### Computed shear modulus and bulk modulus for crystals that contain phosphorus

For 13 crystals that contain phosphorus, the table gives the shear modulus and bulk modulus as MACE-MPA-0 calculations in MACE yield them. Calculations of this kind do not show whether all of these crystals can be made, and some of them exist only on paper.

\begin{tabular}{lrr}
\hline
crystal & shear modulus (GPa) & bulk modulus (GPa) \\
\hline
Al5Ga5P2C6 (P3m1) & 50.17 & 128.5 \\
BaFe2SbP (I4mm) & 43.34 & 94.7 \\
Ga3P2N (Cmc2\_1) & 39.26 & 66.6 \\
Al2AsP (F-43m) & 38.55 & 90.7 \\
Lu2BiP (R-3m) & 38.01 & 70.5 \\
Al6As5P (P3m1) & 35.18 & 85.8 \\
Ga4SbAsP2 (Cm) & 32.43 & 63.0 \\
Al3In2As4P (Cm) & 29.23 & 69.9 \\
GaIn6P7 (R3m) & 29.21 & 68.2 \\
BaNi2AsP (Cmmm) & 29.21 & 64.4 \\
In7As6P (R3m) & 21.51 & 54.8 \\
AlSb3P4 (Pmm2) & 19.31 & 44.2 \\
Na3PSe2S2 (Cc) & 6.97 & 21.5 \\
\hline
\end{tabular}

- The bulk modulus and the shear modulus mostly rise together in this table.
- Compare Al6As5P with Ga3P2N: the bulk modulus of Al6As5P, 85.8 GPa, exceeds that of Ga3P2N, 66.6 GPa, yet the shear modulus of Al6As5P, 35.18 GPa, is lower than the 39.26 GPa of Ga3P2N.
- The shear modulus ranges from 6.97 GPa for Na3PSe2S2 to 50.17 GPa for Al5Ga5P2C6.